The values in the table are not measured but calculated: formation energy, band gap and density for 19 crystals of space group Immm, obtained with LDA in CP2K 2026.2. The mean atomic mass is taken from the formula, not computed in the calculations. Calculated band gaps from LDA are generally smaller than measured band gaps.

| crystal | formation energy (eV/atom) | band gap (eV) | mean atomic mass (u) | density (g/cm³) |
|---|---|---|---|---|
| Cd3Se2S | −0.492 | 0.0 | 87.87 | 6.92 |
| VNi2 | −0.280 | 0.0 | 56.11 | 8.75 |
| Ge3Se2S | −0.251 | 0.0 | 67.98 | 5.59 |
| SnPb2TeS2 | −0.448 | 0.0 | 120.80 | 7.60 |
| Sc2InN3 | −1.570 | 1.0 | 41.13 | 6.00 |
| Mg5Cd2Se7 | −0.988 | 0.2 | 64.22 | 5.14 |
| AlGa2N3 | −0.765 | 1.1 | 34.74 | 6.49 |
| ZrTiGe2O8 | −2.723 | 1.3 | 34.36 | 5.58 |
| CoNi2Si6 | −0.468 | 0.0 | 38.31 | 5.14 |
| SiGeSn2O8 | −2.108 | 1.7 | 38.84 | 6.46 |
| Sc3CoC4 | −0.563 | 0.0 | 30.23 | 4.78 |
| SiGeSn6O16 | −1.983 | 1.3 | 44.54 | 6.83 |
| InSb | −0.017 | 0.0 | 118.29 | 7.49 |
| InBi | 0.007 | 0.0 | 161.90 | 9.48 |
| Pb3Se2S | −0.544 | 0.0 | 135.27 | 8.58 |
| Sc2AlN3 | −2.061 | 0.3 | 26.49 | 4.38 |
| CsKAg2O2 | −0.875 | 1.5 | 69.96 | 5.04 |
| Sn3Se2S | −0.410 | 0.0 | 91.02 | 6.09 |
| YSc2N3 | −2.270 | 0.0 | 36.81 | 5.12 |

As a rule, the mean atomic mass and the density rise together here, although the rule need not hold for every pair. A case that runs against it is CsKAg2O2, whose mean atomic mass of 69.96 u exceeds the 34.74 u of AlGa2N3, while its density of 5.04 g/cm³ is lower than the value for AlGa2N3, 6.49 g/cm³. The volume per atom of CsKAg2O2 is 23.051 Å³, compared with 8.892 Å³ for AlGa2N3. This difference outweighs the heavier atoms of CsKAg2O2, and it explains why CsKAg2O2 is the less dense crystal. Another exception is found when we compare Sn3Se2S with VNi2. The mean atomic mass of Sn3Se2S is higher, 91.02 u against 56.11 u, but its density is lower: 6.09 g/cm³ for Sn3Se2S and 8.75 g/cm³ for VNi2. Comparing Sn3Se2S with VNi2, we find that Sn3Se2S has the heavier atoms but also the larger volume per atom (24.823 Å³ against 10.643 Å³). The larger volume explains why Sn3Se2S is less dense.